Data set on point defects in crystals that contain nickel: distance to the site's neighbours, density of states near the Fermi level and change in volume per atom

This section reports the distance to the site's neighbours, density of states near the Fermi level and change in volume per atom of 15 point defects in crystals that contain nickel. The values were calculated with VASP 6.6.1, using r2SCAN.

```
crystal     crystal structure                                          defect  mean distance to neighbours (Å)  DOS within 0.4 eV of the Fermi level (states/eV per atom)  change in volume (%)
YNiC2                    Amm2                      Pt-doped, cell of 32 atoms                            2.072                                                      0.285                   1.9
YNi2Si2                I4/mmm                                          25% Cu                            2.345                                                      0.470                   1.2
Ni4Si3Ge                 Amm2                                        8.33% Al                            2.419                                                      0.257                   0.1
CoNi2PdSi4                 Pm                                          25% Pt                            2.423                                                      0.268                   3.6
Al4NiCu                  P3m1                      Ge-doped, cell of 24 atoms                            2.451                                                      0.351                   0.2
Ni                        fcc                      Cr-doped, cell of 27 atoms                            2.472                                                      1.202                   1.0
Ni2B                   I4/mcm                      Zn-doped, cell of 24 atoms                            2.483                                                      0.556                   1.4
AlNi                CsCl type                                        12.5% Ga                            2.484                                                      0.435                   0.2
Hf4Ni7Ge6               Im-3m                                        7.14% Pd                            2.558                                                      0.707                   1.1
Al3NiCu                 P-3m1                      Li-doped, cell of 30 atoms                            2.591                                                      0.191                   0.5
NiMo                   P4/mmm  25% W, +1.6% biaxial strain in the (001) plane                            2.643                                                      0.941                   0.1
InNi                CsCl type                                          25% Co                            2.707                                                      0.372                   0.8
Al4CoNiRu2               Cmmm                                        12.5% Ir                            2.709                                                      0.403                   0.1
NiCuSb2                 P-3m1                                        16.7% Al                            2.725                                                      0.394                   2.8
Al2Ni               CdI2 type                                          25% Cd                            2.742                                                      0.449                   7.5
```

No tendency linking the change in volume per atom to the density of states near the Fermi level could be identified from these data.